**Computed band gap, volume per atom and density for crystals that contain silver**

We calculate the band gap, volume per atom and density of 8 crystals that contain silver with GFN1-xTB, using tblite, and collect the results in the table below.

| crystal | structure | band gap (eV) | volume per atom (Å³) | density (g/cm³) |
|---|---|---|---|---|
| AgC12 | P6/mmm | 0.00 | 11.19 | 2.9 |
| CuAgCl2 | P3m1 | 1.69 | 23.70 | 4.2 |
| Ag2IBr | Imm2 | 1.50 | 27.05 | 6.5 |
| Ag2IBr | C2/m | 1.66 | 27.06 | 6.5 |
| Ag4BrCl3 | P-43m | 2.64 | 28.65 | 4.5 |
| Ag2IBr | P4mm | 2.44 | 29.34 | 6.0 |
| AgI | wurtzite | 2.67 | 35.98 | 5.4 |
| Ag2HgI4 | I-4 | 3.27 | 37.20 | 5.9 |

Of all crystals listed, Ag2HgI4 shows the largest band gap, at 3.27 eV, while AgC12 shows the smallest, at 0.00 eV. A larger volume per atom largely goes together with a larger band gap, though not for every pair of crystals. The tendency does not hold for Ag2IBr (Imm2) and CuAgCl2. With a volume per atom of 27.05 Å³, Ag2IBr (Imm2) exceeds CuAgCl2 (23.70 Å³) in this respect, but its band gap of 1.50 eV is smaller than that of CuAgCl2, which is 1.69 eV. Separating the 5 crystals that contain iodine from the rest gives mean values of band gap of 2.31 eV and 1.44 eV, respectively.